Calculated quantities: mean nearest-neighbour distance and elastic constant C44. Set: 11 crystals that contain strontium. Method: MACE-MPA-0. Program: MACE. The calculations leave open whether every crystal here can be made. Several may exist only on paper.

```
crystal            structure  mean nearest-neighbour distance (Å)  C44 (GPa)
BaSrHfSnO6            P4/mmm                                 2.24       81.6
Sr2ScTaO6             P4/mmm                                 2.15       69.9
Sr2TaSnO6             P4/mmm                                 2.19       55.4
SrMgPt6O8               Pm-3                                 2.13       54.1
SrPbO3                  P3m1                                 2.31       41.0
SrMgCuP2                P3m1                                 2.63       36.5
SrSi2Ge2               P-3m1                                 2.61       30.4
SrSi2Pb2               P-3m1                                 2.93       24.4
Sr5TeSe4                I4/m                                 3.13       20.6
SrGeS3      cubic perovskite                                 2.61       15.6
BaSr3                  Fm-3m                                 4.18       11.3
```

A larger mean nearest-neighbour distance is mostly accompanied by a lower elastic constant C44. The tendency does not hold for BaSrHfSnO6 compared with SrMgPt6O8. Although the mean nearest-neighbour distance of BaSrHfSnO6 is larger (2.24 Å against 2.13 Å), its elastic constant C44, 81.6 GPa, is higher than the 54.1 GPa of SrMgPt6O8. SrSi2Pb2 and SrGeS3 also run counter to the tendency. Of the two, SrSi2Pb2 has the larger mean nearest-neighbour distance (2.93 Å versus 2.61 Å), while its elastic constant C44 is higher (24.4 GPa versus 15.6 GPa). The largest value of mean nearest-neighbour distance is found for BaSr3, the smallest for SrMgPt6O8. The two values are 4.18 Å and 2.13 Å.